Take 14 point defects in crystals that contain oxygen. Their distance to the site's neighbours and maximum gap near the Fermi level were worked out with r2SCAN in the unnamed code, and that is what the table shows.

```
crystal  crystal structure                                                               defect  mean distance to neighbours (Å)  max. gap near the Fermi level (eV)
BaO              NiAs type                                                             2.78% Br                             3.06                                 2.9
KNbO3                 Amm2                                           Na-doped, cell of 30 atoms                             2.84                                 2.5
LiNbO3                 R-3                                            K-doped, cell of 40 atoms                             2.48                                 4.4
ZnO            zinc blende                                                             12.5% Pb                             2.25                                 1.0
MgZnO2                C2/m                                           In-doped, cell of 24 atoms                             2.21                                 2.2
Zn3CdO4                 Pm  Ag-doped, −1.5% biaxial strain in the (001) plane, cell of 32 atoms                             2.19                                 0.2
MgZn2O3                 Cm                                                               25% In                             2.15                                 1.2
NbGaO4                C2/m                                                               25% Zn                             2.04                                 3.5
Ca2SiO4             I4/mmm                                           Sb-doped, cell of 35 atoms                             2.04                                 3.2
MgZn7O8                 Pm                                            H-doped, cell of 32 atoms                             2.03                                 2.0
CaSnO3                 R-3                                                               25% Ga                             2.03                                 3.8
Ta2O5                 Cmmm                                                             8.33% Mo                             1.97                                 1.5
Na2MoO4             spinel                                           Ta-doped, cell of 56 atoms                             1.86                                 4.6
CaV2O5                Pmmn                                           Fe-doped, cell of 32 atoms                             1.77                                 0.3
```

If you run down the column, Ta-doped Na2MoO4 has the largest maximum gap near the Fermi level at 4.6 eV, and Ag-doped Zn3CdO4 has the smallest at 0.2 eV. Knowing the distance to the site's neighbours of a crystal here doesn't tell you much about its maximum gap near the Fermi level, since the two aren't related in any obvious way. With distances to the site's neighbours of 2.21 Å and 2.19 Å, In-doped MgZnO2 and Ag-doped Zn3CdO4 are practically level, while their maximum gaps near the Fermi level, 2.2 eV and 0.2 eV, differ clearly.